This entry collects the band gaps of 12 crystals of four elements. The values are results of PBE0@PBE calculations performed with GPAW. The crystal structures had previously been relaxed with PBEsol, and these calculations were made on the relaxed structures. Unlike the other columns, the mean atomic mass requires no calculation, being fixed by the formula.

```
crystal     structure  band gap (eV)  mean atomic mass (u)
SiGeSn2O8          C2          5.188                  38.8
ZnCd5Se4S2       P3m1          2.263                  84.0
ZrHfSeO3         Pmm2          2.704                  66.1
AlGa2In3N6       P31m          2.268                  49.6
CaZrGa2O6         R32          6.105                  36.7
Ga2InBN4           Cm          3.069                  40.1
Al8Sb3AsP4        R3m          1.846                  48.7
LaAl2BiO6       I-42m          4.551                  49.8
Sr2MgTeO6        C2/m          5.138                  42.3
CsRbSnCl6       F-43m          4.674                  61.1
Ag5PS4Cl2        Amm2          3.335                  64.1
Ga4SbAsP2          Cm          1.478                  67.2
```

The largest band gap in the table belongs to CaZrGa2O6 (6.105 eV). The smallest is that of Ga4SbAsP2 (1.478 eV). Taken as a whole, the table shows a lower mean atomic mass for crystals whose band gap is larger. The tendency does not hold for Ag5PS4Cl2 and Al8Sb3AsP4. With a band gap of 3.335 eV, Ag5PS4Cl2 lies above Al8Sb3AsP4 at 1.846 eV, yet the mean atomic mass of Ag5PS4Cl2 is higher, with 64.1 u against 48.7 u. Although the band gap of ZnCd5Se4S2 (2.263 eV) is close to that of AlGa2In3N6 (2.268 eV), their mean atomic masses differ markedly: 84.0 u against 49.6 u. Averaged over the 5 crystals that contain oxygen, the band gap amounts to 4.737 eV. For the others, the average is 2.705 eV.